### A table of films that contain oxygen with surface energy and mean nearest-neighbour distance

This table lists 10 films that contain oxygen. For each one it gives the surface energy and mean nearest-neighbour distance. All values were calculated with SevenNet-l3i5+D3(BJ) in SevenNet.

```
crystal         crystal structure    film  surface energy (J/m²)  mean nearest-neighbour distance (Å)
SiO2(001)                  rutile   9.4 Å                    3.0                                1.726
BeO(001)                 P4_2/mnm  12.1 Å                    2.1                                1.587
Al2O3(100)                   Pbcn   7.1 Å                    1.7                                1.827
LiTaO3(11-20)                 R3c  10.3 Å                    1.5                                1.907
HfO2(100)                  Pca2_1   5.3 Å                    1.4                                1.993
ScInO3(0001)                  R-3  19.4 Å                    1.3                                2.079
In2O3(0001)                  R-3c   7.3 Å                    1.2                                2.081
AlInCu2O4(010)               C2/m   7.5 Å                    1.1                                1.875
YTaO4(010)                   P2/c  16.6 Å                    0.9                                1.975
RbTlO(100)                 P4/nmm   5.1 Å                    0.2                                2.361
```

Put the mean nearest-neighbour distance next to the surface energy. Mostly, when one goes up, the other goes down. But look at HfO2(100) and AlInCu2O4(010). HfO2(100) has the larger mean nearest-neighbour distance, 1.993 Å against 1.875 Å. Yet its surface energy is higher: 1.4 J/m² against 1.1 J/m².